## Point defects in crystals that contain indium compared by change in volume per atom and distance to the site's neighbours

Here are 14 point defects in crystals that contain indium, with their change in volume per atom and distance to the site's neighbours as calculated with r2SCAN using VASP 6.6.1.

| crystal | crystal structure | defect | change in volume (%) | mean distance to neighbours (Å) |
|---|---|---|---|---|
| InS | Pnnm | 25% Pb | -2.708 | 2.853 |
| Al2GaIn5N8 | Cm | 20% Ge | -2.323 | 1.971 |
| AlInP2 | Cm | 16.7% Zn | -2.094 | 2.404 |
| Zr2InC | P6_3/mmc | Sn-doped, cell of 32 atoms | -0.260 | 3.264 |
| Al4InAs2P3 | Imm2 | Ge-doped, cell of 30 atoms | 0.309 | 2.433 |
| Nb2InC | P6_3/mmc | B-doped, cell of 32 atoms | 0.483 | 2.221 |
| InBi | zinc blende | Sn-doped, cell of 32 atoms | 0.815 | 2.961 |
| AlGa3In4N8 | P3m1 | Pb-doped, cell of 48 atoms | 0.931 | 2.204 |
| AlGaInAs3 | Imm2 | 6.67% Se | 1.212 | 2.646 |
| In2Cu3Pd3 | Pmm2 | 8.33% Au | 1.322 | 2.759 |
| ScAlIn2O6 | R3 | Ge-doped, cell of 40 atoms | 1.556 | 1.945 |
| InFeO3 | R3c | 12.5% Cd | 1.627 | 2.274 |
| LiInS2 | I-42d | 6.25% Sb | 2.402 | 2.780 |
| Ga3InN4 | P3m1 | 16.7% Sn | 4.997 | 2.169 |

Whatever connection there may be between change in volume per atom and distance to the site's neighbours, it does not show up in these numbers. Ga3InN4 with 16.7% Sn tops the list for change in volume per atom with 4.997 %, while InS with 25% Pb comes last with -2.708 %.